### Results for crystals of space group P6_3mc: density, band gap, mean nearest-neighbour distance and formation energy

The table lists density, band gap, mean nearest-neighbour distance and formation energy for 11 crystals of space group P6_3mc, calculated with r2SCAN in VASP.

| crystal | density (g/cm³) | band gap (eV) | mean nearest-neighbour distance (Å) | formation energy (eV/atom) |
|---|---|---|---|---|
| Ba3BPO7 | 4.8 | 3.874 | 1.7749 | −3.109 |
| YTeCl | 4.3 | 1.980 | 2.8829 | −2.005 |
| BaPtO3 | 8.1 | 2.323 | 2.1793 | −1.745 |
| ZnPbSeS | 6.2 | 0.946 | 2.5222 | −0.667 |
| CdPbSe2 | 6.5 | 1.416 | 2.7226 | −0.629 |
| CrN | 6.7 | 0.000 | 1.9726 | −0.511 |
| NaCdP | 3.6 | 0.533 | 2.6564 | −0.370 |
| ScCdGe | 6.4 | 0.000 | 2.7940 | −0.361 |
| TaC | 11.5 | 0.000 | 2.0760 | −0.230 |
| CuCNO | 3.6 | 1.700 | 1.3499 | −0.191 |
| GePb3C2 | 8.7 | 0.000 | 2.3783 | 1.135 |

The 3 crystals that contain oxygen have a mean band gap of 2.632 eV. The others average 0.609 eV. In most cases a higher formation energy comes with a smaller band gap. The comparison between CuCNO and CrN breaks the pattern. The formation energy is −0.191 eV/atom for CuCNO and −0.511 eV/atom for CrN, but the band gap of CuCNO, 1.700 eV, is larger than the 0.000 eV found for CrN.